Calculated band gap, ionisation energy and electron affinity for single layers that contain chlorine

What you see in the table are the band gap, ionisation energy and electron affinity of 7 single layers that contain chlorine, calculated with r2SCAN using GPAW 26.7.0.

```
crystal	band gap (eV)	ionisation energy (eV)	electron affinity (eV)
ZrCl2	0.8	4.749	3.99
Cd2I3Cl	2.7	6.675	3.93
Cd2I2BrCl	3.0	6.715	3.73
Hg3SiPb2Cl18	1.7	7.873	6.17
Mg2ZnCl6	5.6	8.304	2.72
ScCl3	4.4	8.579	4.21
CaMg2Cl6	6.2	8.633	2.42
```

The electron affinity is largest for Hg3SiPb2Cl18 (6.17 eV) and smallest for CaMg2Cl6 (2.42 eV). Roughly speaking, the crystals with the larger band gap are the ones with the smaller electron affinity, though there are exceptions. One pair that breaks the pattern is ScCl3 and Cd2I3Cl. The band gap of ScCl3 is 4.4 eV and that of Cd2I3Cl is 2.7 eV, yet the electron affinity of ScCl3, 4.21 eV, is larger than the 3.93 eV of Cd2I3Cl.